# Crystals with the fcc structure: calculated density and lattice parameter a

The values in the table were obtained from PBEsol+D3(BJ) calculations in VASP 6.6.1 and cover the density and lattice parameter a of 6 crystals with the fcc structure.

```
crystal,density (g/cm³),a (Å)
Ca,1.7,5.35
Pb,12.1,4.85
Nb,8.9,4.11
Ti,5.0,3.98
Ir,23.1,3.81
Rh,13.0,3.75
```

Of the crystals in the table, Ca had the largest lattice parameter a, at 5.35 Å, and Rh the smallest lattice parameter a, at 3.75 Å. Across the table, the density was generally lower for crystals whose lattice parameter a was larger.

Comparing Pb with Ti went against the tendency: the lattice parameter a of Pb was larger (4.85 Å against 3.98 Å), yet its density was higher (12.1 g/cm³ against 5.0 g/cm³). A nearly equal lattice parameter a did not mean a similar density: Ir (3.81 Å) and Rh (3.75 Å) gave a density of 23.1 g/cm³ and 13.0 g/cm³, respectively.